# Arsenic-doped crystals: substitution energy and change in volume per atom

Using the unnamed code with PBEsol, the substitution energy and change in volume per atom were calculated for 14 arsenic-doped crystals. The table shows the results.

| crystal | crystal structure | defect | substitution energy (eV) | change in volume (%) |
|---|---|---|---|---|
| AlAgO2 | P6_3/mmc | As-doped, cell of 32 atoms | 6.56 | 3.5 |
| ZnO | wurtzite | As-doped, cell of 48 atoms | 2.82 | 1.5 |
| MnNiP | P-62m | As-doped, cell of 27 atoms | 1.10 | 1.3 |
| Pt2SiGe | P2_1/m | As-doped, cell of 32 atoms | 1.23 | 1.0 |
| HfTiSi2 | Pmn2_1 | As-doped, cell of 32 atoms | 0.35 | 0.3 |
| AlAgSeS | R3m | As-doped, +3% biaxial strain in the (0001) plane, cell of 28 atoms | 0.84 | 0.3 |
| CdCu2SnSe4 | I-42m | As-doped, cell of 32 atoms | 0.97 | -0.2 |
| V3Ge | Pm-3n | As-doped, cell of 32 atoms | -0.54 | -0.2 |
| Sr3SiO | Pnma | As-doped, cell of 40 atoms | -1.29 | -0.4 |
| In | I4/mmm | As-doped, cell of 32 atoms | 0.34 | -0.8 |
| Pt2Bi2O7 | Fd-3m | As-doped, cell of 44 atoms | 0.69 | -0.8 |
| GeSnSeS3 | P1 | As-doped, cell of 36 atoms | 1.38 | -1.3 |
| Sr2Ca2BiSbO | I4mm | As-doped, cell of 35 atoms | -0.49 | -1.5 |
| Mg2InSbN4 | Pmn2_1 | As-doped, cell of 32 atoms | -0.57 | -2.1 |

As-doped AlAgO2 has the largest change in volume per atom in the table, 3.5 %, and As-doped Mg2InSbN4 the smallest, -2.1 %. In most cases, a crystal with a higher substitution energy also has a larger change in volume per atom.

As-doped GeSnSeS3 goes against this tendency. Its substitution energy is higher than that of As-doped HfTiSi2 (1.38 eV against 0.35 eV), yet its change in volume per atom, -1.3 %, is smaller than the 0.3 % of As-doped HfTiSi2. Compare As-doped Pt2Bi2O7 and As-doped V3Ge as well. The substitution energy of As-doped Pt2Bi2O7 (0.69 eV) is higher than that of As-doped V3Ge (-0.54 eV), while the change in volume per atom of As-doped Pt2Bi2O7 is smaller, with -0.8 % against -0.2 %.

Each defect is neutral, and its energy is counted for atoms exchanged with the pure elements.